Lattice parameter a and density of states near the Fermi level of crystals with the antifluorite structure

The table below gives the calculated lattice parameter a and density of states near the Fermi level of 8 crystals with the antifluorite structure, obtained with PW91 in GPAW.

```
crystal   a (Å)  DOS within 0.2 eV of the Fermi level (states/eV per atom)
Hg2Pt    6.5189                                                      0.336
Mg2Pb    6.8931                                                      0.089
Al2Cu    5.7894                                                      0.284
Al2Pd    5.9454                                                      0.391
Mg2Sn    6.7960                                                      0.079
Al2Au    6.0649                                                      0.306
Al2Pt    5.9494                                                      0.399
Mg2Bi    7.1265                                                      0.710
```

Mg2Bi has the largest lattice parameter a in the table (7.1265 Å), and Al2Cu the smallest lattice parameter a (5.7894 Å). The density of states near the Fermi level and the lattice parameter a do not appear to be related here in any clear way. Averaged over the 4 crystals that contain aluminium, the lattice parameter a is 5.9373 Å. For the others it is 6.8336 Å.